Crystals of space group Cmmm: density of states near the Fermi level, Young's modulus and transverse speed of sound

The following table contains the density of states near the Fermi level, Young's modulus and transverse speed of sound of 19 crystals of space group Cmmm. None of the values are measured. They were obtained from calculations with PBE in VASP.

| crystal | DOS within 0.2 eV of the Fermi level (states/eV per atom) | Young's modulus (GPa) | transverse speed of sound (km/s) |
|---|---|---|---|
| TaNb | 1.442 | 137 | 2.00 |
| TiMo | 1.218 | 120 | 2.40 |
| HfW | 1.198 | 163 | 1.92 |
| Al4RuMo | 0.924 | 112 | 2.67 |
| TiMo3 | 0.903 | 232 | 3.17 |
| LiZr2InNi | 0.862 | 96 | 2.39 |
| HfWO4 | 0.758 | 222 | 2.92 |
| Hf2AlGa | 0.718 | 150 | 2.41 |
| CrW | 0.697 | 338 | 3.06 |
| NbW | 0.663 | 214 | 2.40 |
| NbMo | 0.638 | 201 | 2.83 |
| AlMo | 0.583 | 205 | 3.43 |
| NbAl | 0.478 | 181 | 3.44 |
| Hf4CN | 0.462 | 258 | 2.82 |
| Nb4CN3 | 0.412 | 390 | 4.35 |
| TaAl | 0.358 | 170 | 2.51 |
| TaNiO4 | 0.333 | 191 | 3.14 |
| HfTaNb2C4 | 0.332 | 499 | 4.39 |
| IrWO4 | 0.277 | 248 | 2.93 |

The values of Young's modulus span the interval between LiZr2InNi, at 96 GPa, and HfTaNb2C4, at 499 GPa. In general, the transverse speed of sound is higher where the Young's modulus is higher, with some exceptions.

Not every pair follows this rule. With 258 GPa against 181 GPa, Hf4CN has a higher Young's modulus than NbAl, but its transverse speed of sound is lower: 2.82 km/s compared with 3.44 km/s. Another case that runs against the tendency involves HfW and Al4RuMo. The Young's modulus is higher for HfW, at 163 GPa, than for Al4RuMo, at 112 GPa, whereas the transverse speed of sound is lower for HfW (1.92 km/s) than for Al4RuMo (2.67 km/s). Of the crystals listed, 3 contain carbon. Their mean Young's modulus is 382 GPa, while the mean for all others is 186 GPa.